The table lists the outward shift of the neighbours and maximum shift of a host atom of 15 germanium vacancies. All values were calculated with PBE in GPAW 26.7.0.

\begin{tabular}{lrrrr}
\hline
crystal & crystal structure & defect & mean outward shift of neighbours (Å) & max. shift of a host atom (Å) \\
\hline
SiGe3 & P3m1 & Ge vacancy (next to 3 Ge and 1 Si), cell of 35 atoms & -0.320 & 0.36 \\
Si5Ge6Sn & P3m1 & Ge vacancy (site 4 of 6), cell of 35 atoms & -0.625 & 2.09 \\
Si3Ge3N8 & R-3m & Ge vacancy (4-fold site), cell of 27 atoms & 0.165 & 0.20 \\
Si3GeSn2 & P3m1 & Ge vacancy, cell of 23 atoms & -0.425 & 0.45 \\
Si3GeC4 & P3m1 & Ge vacancy, cell of 31 atoms & 0.147 & 0.15 \\
TiPtGe & half-Heusler & Ge vacancy, cell of 23 atoms & 0.031 & 0.03 \\
SiGe7 & P3m1 & Ge vacancy (site 1 of 7), cell of 31 atoms & -0.218 & 0.28 \\
Si8Ge3Sn & P3m1 & Ge vacancy (site 3 of 3), cell of 35 atoms & -0.344 & 0.62 \\
SiGeO4 & Cmmm & Ge vacancy, cell of 23 atoms & 0.076 & 0.13 \\
Si5Ge3 & R3m & Ge vacancy (site 1 of 3), cell of 31 atoms & -0.159 & 0.38 \\
Si3Ge7 & R3m & Ge vacancy (site 3 of 7), cell of 29 atoms & -0.288 & 0.31 \\
Si3Ge2Sn & Imm2 & Ge vacancy (next to 2 Ge and 2 Sn), cell of 29 atoms & -0.355 & 0.50 \\
Ge2Sn & P3m1 & Ge vacancy (site 7 of 8), cell of 35 atoms & -0.275 & 0.60 \\
Si2Ge & Pm & Ge vacancy (site 4 of 4), cell of 23 atoms & -0.070 & 0.29 \\
SiGe & R3m & Ge vacancy (next to 4 Si), cell of 31 atoms & -0.142 & 0.26 \\
\hline
\end{tabular}

The maximum shift of a host atom and the outward shift of the neighbours tend to move in opposite directions. A larger maximum shift of a host atom usually comes with a smaller outward shift of the neighbours. An exception: the Ge vacancy in Si3Ge3N8 has a larger maximum shift of a host atom than the Ge vacancy in TiPtGe (0.20 Å against 0.03 Å). Its outward shift of the neighbours is larger all the same (0.165 Å against 0.031 Å).